For 8 point defects in crystals that contain oxygen, maximum gap near the Fermi level and maximum atomic spin moment were computed at the HSE06+D3(BJ)-ATM level using the unnamed plane-wave code and are summarized in the table. The calculations used structures relaxed at the PBEsol level.

| crystal | crystal structure | defect | max. gap near the Fermi level (eV) | max. spin moment of an atom (μB) |
|---|---|---|---|---|
| Si2CO6 | C2 | 16.7% B | 7.2 | 0.221 |
| In2SiGeO7 | Cm | Al-doped, cell of 44 atoms | 2.5 | 0.405 |
| TiSi2O6 | C2 | Ag-doped, cell of 36 atoms | 3.0 | 0.288 |
| Ba2TaAlO6 | Fm-3m | Al vacancy, cell of 39 atoms | 3.9 | 0.414 |
| LaScO3 | Pnma | La vacancy, cell of 39 atoms | 4.7 | 0.615 |
| La2O3 | P-3m1 | 16.7% Sr | 5.2 | 0.208 |
| La2SeO2 | P-3m1 | Eu-doped, cell of 30 atoms | 2.0 | 5.927 |
| Sc2Zn2GaInO8 | Cm | Sc vacancy (site 2 of 2), cell of 27 atoms | 2.2 | 0.455 |

A larger maximum gap near the Fermi level is mostly accompanied by a smaller maximum atomic spin moment. For the La vacancy in LaScO3 and Al-doped In2SiGeO7 the trend does not hold: the La vacancy in LaScO3 has the larger maximum gap near the Fermi level (4.7 eV, 2.5 eV for Al-doped In2SiGeO7), and its maximum atomic spin moment of 0.615 μB is larger than the 0.405 μB of Al-doped In2SiGeO7. For the subset of 3 crystals that contain lanthanum, the mean maximum atomic spin moment is 2.250 μB. For the remaining crystals it is 0.357 μB.